The 7 crystals that contain titanium in the table below are compared by their Fermi velocity and density of states near the Fermi level, which were computed with FLEUR at the LDA level. The geometries were not relaxed as part of these calculations, but had been relaxed beforehand with PBEsol.

| crystal | mean Fermi velocity (×10⁵ m/s) | DOS within 0.2 eV of the Fermi level (states/eV per atom) |
|---|---|---|
| TiWN (P3m1) | 5.432 | 0.4 |
| TiAlCu2 (Heusler) | 4.851 | 0.4 |
| TiNiSi2 (P4/mmm) | 4.214 | 0.5 |
| TiNbSiC (R3m) | 4.195 | 0.6 |
| TiP2 (P6/mmm) | 5.117 | 0.8 |
| TiSb (NiAs type) | 2.465 | 0.9 |
| TiCuRu2 (P4/mmm) | 3.319 | 1.1 |

There is a tendency in the table for a higher Fermi velocity to go together with a lower density of states near the Fermi level, even if not every crystal fits it. When TiP2 and TiNiSi2 are compared, the tendency is reversed: TiP2 has the higher Fermi velocity, 5.117 ×10⁵ m/s against 4.214 ×10⁵ m/s, yet its density of states near the Fermi level is higher, 0.8 states/eV per atom against 0.5 states/eV per atom. The two ends of the range of Fermi velocity are TiWN, with the highest Fermi velocity of 5.432 ×10⁵ m/s, and TiSb, with the lowest Fermi velocity of 2.465 ×10⁵ m/s.